## Computed energy above the bulk, effective electron mass and effective hole mass of single layers

Using r2SCAN+D3(BJ) in GPAW 26.7.0, we computed the energy above the bulk, effective electron mass and effective hole mass of 9 single layers. The table summarizes these results.

```
crystal    energy above the bulk (J/m²)  electron mass (mₑ)  hole mass (mₑ)
HfSeS                              0.32                 0.4           0.208
BiSbS3                             0.26                 0.3           1.411
SbPO4                              0.49                 2.2           1.338
Hf2Se3S                            0.32                 0.4           0.207
BiTeI                              0.24                 0.2           0.748
InTeI                              0.21                 1.2           1.185
AgSbP2Se6                          0.28                 0.5           0.993
SiP2                               0.32                 0.3           1.786
GaS                                0.26                 0.5           3.322
```

In this set, the effective electron mass does not follow the effective hole mass in any clear way. The effective hole mass spans from 0.207 mₑ for Hf2Se3S to 3.322 mₑ for GaS.